## Calculated mean nearest-neighbour distance and density of crystals that contain hafnium

In this example, 11 crystals that contain hafnium are compared. Their mean nearest-neighbour distance and density were calculated with r2SCAN+SOC, using the unnamed plane-wave code. Unlike the other values, the mean atomic mass is not a calculated result. It is taken from the formula.

| crystal | mean atomic mass (u) | mean nearest-neighbour distance (Å) | density (g/cm³) |
|---|---|---|---|
| HfSi2O6 (C222) | 36.74 | 1.6494 | 3.63 |
| HfSiO4 (F-43m) | 45.10 | 1.6705 | 3.27 |
| HfTiO4 (P-4m2) | 48.39 | 1.9740 | 7.68 |
| HfO2 (P4_2/nmc) | 70.16 | 2.0575 | 10.51 |
| HfTi2N3 (P-3m1) | 52.71 | 2.1572 | 8.55 |
| CaHfO3 (cubic perovskite) | 53.31 | 2.2091 | 6.52 |
| BaSrHfSnO6 (Pmmm) | 61.81 | 2.2242 | 7.34 |
| SrHfO3 (cubic perovskite) | 62.82 | 2.2288 | 7.48 |
| HfZn3Al2Ga (C2/m) | 71.19 | 2.7597 | 6.66 |
| HfAu7Pt (Imm2) | 194.71 | 2.8048 | 18.54 |
| Hf2In5 (P4/mbm) | 133.01 | 3.0462 | 9.53 |

The highest density in the table is found for HfAu7Pt (18.54 g/cm³), and the lowest density for HfSiO4 (3.27 g/cm³). A higher density mostly goes with a higher mean atomic mass in this table, but not in every case. Not all crystals follow the trend, as HfTi2N3 and HfZn3Al2Ga show. The density is higher for HfTi2N3 (8.55 g/cm³ versus 6.66 g/cm³), but the mean atomic mass of HfTi2N3, 52.71 u, is lower than that of HfZn3Al2Ga, 71.19 u. The lower density of HfZn3Al2Ga may seem surprising, since its atoms are heavier than those of HfTi2N3. The reason is that each atom occupies more space, 17.761 Å³ against 10.237 Å³.